Calculated maximum gap near the Fermi level and maximum atomic spin moment for point defects in crystals that contain germanium

This table contains calculated values of the maximum gap near the Fermi level and maximum atomic spin moment for 11 point defects in crystals that contain germanium. The calculations were made with r2SCAN+D3(BJ) in the unnamed code. The crystal structures were relaxed with r2SCAN before these calculations.

<table>
<tr><th>crystal</th><th>crystal structure</th><th>defect</th><th>max. gap near the Fermi level (eV)</th><th>max. spin moment of an atom (μB)</th></tr>
<tr><td>Ge2SnO6</td><td>C2/c</td><td>V-doped, cell of 36 atoms</td><td>1.884</td><td>0.8</td></tr>
<tr><td>SiGeO4</td><td>C2</td><td>Si vacancy, cell of 35 atoms</td><td>1.928</td><td>0.7</td></tr>
<tr><td>MgSc2GeO6</td><td>P2_1/c</td><td>N-doped, cell of 40 atoms</td><td>2.712</td><td>0.6</td></tr>
<tr><td>Ge3N4</td><td>P31c</td><td>C-doped, cell of 28 atoms</td><td>1.189</td><td>0.5</td></tr>
<tr><td>ZnCu2GeS4</td><td>Pmn2_1</td><td>Cl-doped, cell of 32 atoms</td><td>0.421</td><td>0.2</td></tr>
<tr><td>Si3GeO8</td><td>C2</td><td>Ga-doped, cell of 48 atoms</td><td>5.237</td><td>0.2</td></tr>
<tr><td>GeSnSeS3</td><td>P1</td><td>Br-doped, cell of 36 atoms</td><td>0.792</td><td>0.2</td></tr>
<tr><td>Li2GeO3</td><td>Cmc2_1</td><td>Cl-doped, cell of 36 atoms</td><td>2.627</td><td>0.2</td></tr>
<tr><td>K2GeAs2</td><td>Ibam</td><td>As vacancy, cell of 29 atoms</td><td>0.512</td><td>0.1</td></tr>
<tr><td>GeS2</td><td>Fdd2</td><td>In-doped, cell of 36 atoms</td><td>2.667</td><td>0.1</td></tr>
<tr><td>ThGeO4</td><td>I4_1/amd</td><td>La-doped, cell of 36 atoms</td><td>4.516</td><td>0.1</td></tr>
</table>

Among the crystals listed, the maximum gap near the Fermi level is largest for Ga-doped Si3GeO8 at 5.237 eV and smallest for Cl-doped ZnCu2GeS4 at 0.421 eV. No systematic connection between the maximum gap near the Fermi level and the maximum atomic spin moment can be made out from the values listed. N-doped MgSc2GeO6 and In-doped GeS2 have nearly the same maximum gap near the Fermi level (2.712 eV and 2.667 eV), but their maximum atomic spin moment differs clearly (0.6 μB and 0.1 μB). Averaged over the 6 crystals that contain oxygen, the maximum gap near the Fermi level is 3.151 eV. Over the other crystals it is 1.116 eV.